Computed effective electron mass and effective hole mass across crystals that contain scandium

For 11 crystals that contain scandium, the effective electron mass and effective hole mass were calculated with PBEsol, using SIESTA 5.4.2, and the results are collected in the table. All calculations start from structures that were relaxed earlier with PBE. The mean atomic mass in the table is not a calculated result but follows directly from the formula.

| crystal | structure | electron mass (mₑ) | mean atomic mass (u) | hole mass (mₑ) |
|---|---|---|---|---|
| ScAlGa2Se6 | R3 | 0.13 | 68.52 | 0.8 |
| ScZnInO4 | R3m | 0.25 | 41.31 | 0.8 |
| LuScAl2O6 | R3 | 3.11 | 36.99 | 2.7 |
| CaYScO4 | I4mm | 0.43 | 33.99 | 1.3 |
| Sc7InN8 | C2/m | 0.26 | 33.85 | 0.4 |
| ScAl2InN4 | P1 | 0.29 | 33.72 | 1.0 |
| Sc2ZnO4 | spinel | 0.42 | 31.33 | 0.9 |
| YScAl2N4 | Pmm2 | 0.34 | 30.48 | 0.4 |
| ScAl2GaO6 | R3 | 0.42 | 26.46 | 1.7 |
| ScGaSi2O7 | C2 | 0.60 | 25.71 | 2.2 |
| ScAl2BN4 | P3m1 | 0.78 | 20.72 | 1.0 |

In most pairs of crystals, the one with the larger effective electron mass also has the larger effective hole mass. ScAl2BN4 and ScAl2GaO6 go against this tendency: ScAl2BN4 has the larger effective electron mass (0.78 mₑ against 0.42 mₑ), yet its effective hole mass is smaller, 1.0 mₑ against 1.7 mₑ. The tendency is broken by Sc7InN8 and ScAlGa2Se6 as well. Here the larger effective electron mass belongs to Sc7InN8, 0.26 mₑ as opposed to 0.13 mₑ, whereas the effective hole mass is smaller for Sc7InN8 (0.4 mₑ) than for ScAlGa2Se6 (0.8 mₑ). A mean effective hole mass of 1.6 mₑ is found for the 6 crystals that contain oxygen, compared with 0.7 mₑ for all others.

The calculations describe each crystal as given, but they do not tell whether all of them can be made. Some of them exist only on paper.